## Table of net spin moment per atom and Fermi velocity, elemental crystals

Calculated values of net spin moment per atom and Fermi velocity follow for 10 elemental crystals. Method: PBE. Program: FLEUR. The crystal structures were relaxed beforehand with PBEsol.

<table>
<tr><th>crystal</th><th>structure</th><th>net moment per atom (μB)</th><th>mean Fermi velocity (×10⁵ m/s)</th></tr>
<tr><td>Ir</td><td>bcc</td><td>0.4</td><td>3.908</td></tr>
<tr><td>Ni</td><td>I4/mmm</td><td>0.6</td><td>3.304</td></tr>
<tr><td>Ni</td><td>P6/mmm</td><td>0.6</td><td>1.612</td></tr>
<tr><td>Tm</td><td>hcp</td><td>1.1</td><td>0.343</td></tr>
<tr><td>Co</td><td>Cmcm</td><td>1.6</td><td>3.046</td></tr>
<tr><td>Co</td><td>fcc</td><td>1.6</td><td>3.839</td></tr>
<tr><td>Co</td><td>I4/mmm</td><td>1.7</td><td>3.684</td></tr>
<tr><td>Co</td><td>bcc</td><td>1.7</td><td>3.333</td></tr>
<tr><td>Tb</td><td>hcp</td><td>6.0</td><td>0.859</td></tr>
<tr><td>Gd</td><td>hcp</td><td>7.6</td><td>2.277</td></tr>
</table>

The net spin moment per atom ranges from 0.4 μB for Ir to 7.6 μB for Gd. Knowing the Fermi velocity of a crystal in this table does not help predict its net spin moment per atom.